Densities of states near the Fermi level in a set of crystals of two elements

For 7 crystals of two elements, the table gives the densities of states near the Fermi level. These values come from calculations with r2SCAN, carried out in VASP 6.6.1. Before these calculations, the structures had been relaxed with a different method, PBEsol. The mean atomic mass comes straight from the formula and is not an outcome of the calculations.

| crystal | structure | DOS within 0.2 eV of the Fermi level (states/eV per atom) | mean atomic mass (u) |
|---|---|---|---|
| ZrCo2 | cubic Laves | 1.2 | 70 |
| SiC | P3m1 | 0.2 | 20 |
| MgZn2 | cubic Laves | 0.2 | 52 |
| MoN | P6_3/mmc | 0.3 | 55 |
| LiPd | WC type | 0.3 | 57 |
| AlW2 | Fmmm | 0.5 | 132 |
| CaHg5 | P6/mmm | 0.4 | 174 |

As a rule, though not a strict one, the crystals with a higher mean atomic mass are also those with a higher density of states near the Fermi level. The tendency does not always hold. For CaHg5 the mean atomic mass is 174 u, for ZrCo2 it is 70 u. The density of states near the Fermi level of CaHg5 is 0.4 states/eV per atom, which is lower than the 1.2 states/eV per atom of ZrCo2.